### Results for films that contain sulfur: band gap, electron affinity and ionisation energy

Each of the 14 films that contain sulfur below is given with its band gap, electron affinity and ionisation energy. These were calculated with PBE in GPAW 26.7.0.

| crystal | crystal structure | film | band gap (eV) | electron affinity (eV) | ionisation energy (eV) |
|---|---|---|---|---|---|
| V4GaS8(001) | F-43m | 4.9 Å | 0.150 | 5.10 | 5.253 |
| CdS(10-10) | wurtzite | 18.2 Å | 1.273 | 4.69 | 5.964 |
| PtSiS(001) | P2_13 | 5.8 Å | 0.914 | 4.63 | 5.543 |
| OsS2(001) | Pa-3 | 11.3 Å | 0.377 | 4.57 | 4.945 |
| Cd2SeS(110) | – | 9 Å, S at the surface | 1.343 | 4.50 | 5.848 |
| CdHgSeS(11-20) | – | 8 Å, Se at the surface | 1.046 | 4.50 | 5.542 |
| ZnHgS2(11-20) | P3m1 | 8.0 Å | 1.528 | 4.43 | 5.961 |
| Pb4TeS3(100) | C2/m | 21.3 Å | 0.702 | 4.41 | 5.113 |
| CdBiS2Br(100) | C2/m | 19.9 Å | 0.756 | 4.22 | 4.980 |
| Cd6TeSe2S3(10-10) | P31m | 6.5 Å | 1.765 | 4.03 | 5.793 |
| Zn3Te2S(010) | Cm | 18.9 Å | 1.194 | 3.92 | 5.116 |
| CdZnS2(11-20) | P3m1 | 6.0 Å | 2.237 | 3.92 | 6.153 |
| CsGaS2(001) | C2/c | 8.3 Å | 2.586 | 2.66 | 5.242 |
| Li2S(111) | antifluorite | 16.5 Å | 3.578 | 1.05 | 4.628 |

Crystals with a larger electron affinity mostly have a smaller band gap. Compare CdS(10-10) and Pb4TeS3(100). The electron affinity is larger for CdS(10-10) (4.69 eV) than for Pb4TeS3(100) (4.41 eV). The band gap is larger for CdS(10-10) (1.273 eV) than for Pb4TeS3(100) (0.702 eV). Cd2SeS(110) and CdBiS2Br(100) likewise do not follow the tendency. With 4.50 eV, the electron affinity of Cd2SeS(110) is larger than the 4.22 eV of CdBiS2Br(100). Its band gap of 1.343 eV is nonetheless larger than 0.756 eV. Li2S(111) has the largest band gap in the table, 3.578 eV. V4GaS8(001) has the smallest band gap, 0.150 eV.